**On the minimum direct gap, electron affinity and ionisation energy of films with (101) faces**

The table below lists the minimum direct gap, electron affinity and ionisation energy of 10 films with (101) faces, as they were calculated with HSE06@PBE in GPAW 26.7.0. The atomic positions and cells had been relaxed with PBEsol before the present calculations were made.

| crystal | crystal structure | film | minimum direct gap (eV) | electron affinity (eV) | ionisation energy (eV) |
|---|---|---|---|---|---|
| GeO2(101) | rutile | 4.8 Å | 5.28 | 5.019 | 10.297 |
| PtS(101) | P4_2/mmc | 12.1 Å | 1.67 | 4.790 | 6.139 |
| KAlTe2(101) | I4/mcm | 10.7 Å | 2.74 | 2.563 | 5.217 |
| InTlSe2(101) | I4/mcm | 5.2 Å | 2.24 | 3.017 | 5.126 |
| SiO2(101) | rutile | 9.0 Å | 5.76 | 2.637 | 8.402 |
| LaBiSe2O(101) | P4/nmm | 7.9 Å | 0.83 | 3.984 | 4.814 |
| BeO(101) | P4_2/mnm | 11.6 Å | 7.25 | 1.340 | 8.590 |
| In2CdSe4(101) | I-42m | 10.4 Å | 1.81 | 4.472 | 6.274 |
| ZrO2(101) | P4_2/nmc | 8.8 Å | 5.88 | 2.237 | 7.983 |
| NaGaTe2(101) | I4/mcm | 10.4 Å | 1.71 | 3.799 | 5.326 |

Where the ionisation energy was higher, the minimum direct gap was mostly larger too. This did not hold for PtS(101) and InTlSe2(101). The ionisation energy of PtS(101) was higher (6.139 eV against 5.126 eV), while its minimum direct gap was smaller (1.67 eV against 2.24 eV). A further exception was GeO2(101). Its ionisation energy (10.297 eV) was higher than that of ZrO2(101) (7.983 eV), yet its minimum direct gap (5.28 eV) was smaller than the 5.88 eV found for ZrO2(101).